SIESTA was used with LDA for all entries. The table holds formation energy and mean nearest-neighbour distance. It covers 6 crystals that contain platinum.

```
crystal               formation energy (eV/atom)  mean nearest-neighbour distance (Å)
YPtSb (half-Heusler)                      -1.242                                 2.81
AgPt (Pmmn)                                0.005                                 2.72
Cu3PtSn4 (P2/m)                           -0.122                                 2.59
HfPtSe4 (C2/m)                            -0.774                                 2.56
PtRu3Si3Ge (Pm)                           -0.547                                 2.42
PtSnS4 (P2/m)                             -0.576                                 2.42
```

In this set, the formation energy does not follow the mean nearest-neighbour distance in any clear way.